Ionisation energy, minimum direct gap and electron affinity of films that contain nitrogen

The table below gives calculated values of the ionisation energy, minimum direct gap and electron affinity for 8 films that contain nitrogen. All calculations used rev-vdW-DF2 as implemented in VASP 6.6.1. Structural relaxation had been carried out beforehand with PBE.

```
crystal,crystal structure,film,ionisation energy (eV),minimum direct gap (eV),electron affinity (eV)
Ge3N4(0001),P6_3/m,7.8 Å,6.18,0.62,5.55
InN(10-10),wurtzite,6.2 Å,5.44,0.58,4.86
ZnSiN2(11-20),R-3m,8.5 Å,5.61,1.21,4.40
Sc2InN3(001),Immm,19.4 Å,4.03,0.46,3.57
LuN(001),rock salt,11.9 Å,3.63,0.19,3.43
Sc2AlN3(110),I4/mmm,11.0 Å,3.92,0.70,3.22
CaHfPN(11-20),R3m,7.0 Å,4.06,0.96,3.17
ScAlN2(110),P4/mmm,6.5 Å,3.88,1.15,2.73
```

A higher ionisation energy is, for most entries, accompanied by a larger electron affinity. For CaHfPN(11-20) and LuN(001), the trend does not hold: the ionisation energy is 4.06 eV for CaHfPN(11-20) and 3.63 eV for LuN(001), whereas the electron affinity is 3.17 eV and 3.43 eV, respectively, so the electron affinity of CaHfPN(11-20) is smaller.

Separating the 3 crystals that contain scandium from the rest gives mean electron affinities of 3.17 eV and 4.28 eV, respectively. At 5.55 eV, the electron affinity of Ge3N4(0001) is the largest in the table. That of ScAlN2(110), 2.73 eV, is the smallest.